### Change in volume per atom, maximum atomic spin moment and substitution energy in iron-doped crystals

Below are 8 iron-doped crystals. For each, the change in volume per atom, maximum atomic spin moment and substitution energy are given. The values come from rVV10 calculations in the unnamed plane-wave code.

| crystal | crystal structure | defect | change in volume (%) | max. spin moment of an atom (μB) | substitution energy (eV) |
|---|---|---|---|---|---|
| MoTe2 | P6_3/mmc | Fe-doped, cell of 24 atoms | -0.1 | 2.133 | 1.423 |
| WMoSe3S | Pmn2_1 | Fe-doped, cell of 24 atoms | -0.3 | 2.004 | 2.312 |
| MoS2 | P6_3/mmc | Fe-doped, cell of 24 atoms | -0.6 | 1.795 | 2.732 |
| NbMoTe4 | P-6m2 | Fe-doped, cell of 24 atoms | -0.6 | 1.791 | 1.205 |
| WS2 | P6_3/mmc | Fe-doped, cell of 24 atoms | -0.4 | 1.772 | 2.557 |
| SiS2 | CdI2 type | Fe-doped, cell of 27 atoms | -0.7 | 1.730 | 0.459 |
| ZrMo3Te8 | Pm | Fe-doped, cell of 24 atoms | -0.1 | 1.609 | 0.816 |
| VPt3S8 | P-3m1 | Fe-doped, cell of 36 atoms | -1.8 | 1.370 | 0.246 |

There is a positive tendency. Where the maximum atomic spin moment is larger, the substitution energy is mostly higher too. Not every pair fits. For Fe-doped MoTe2 the maximum atomic spin moment is 2.133 μB and the substitution energy is 1.423 eV. For Fe-doped MoS2 they are 1.795 μB and 2.732 eV. The substitution energy of Fe-doped MoTe2 is lower, although its maximum atomic spin moment is larger. Of all entries, Fe-doped MoS2 has the highest substitution energy: 2.732 eV. At the other end is Fe-doped VPt3S8, with 0.246 eV. Each defect is neutral. Its energy assumes atoms are exchanged with the pure elements.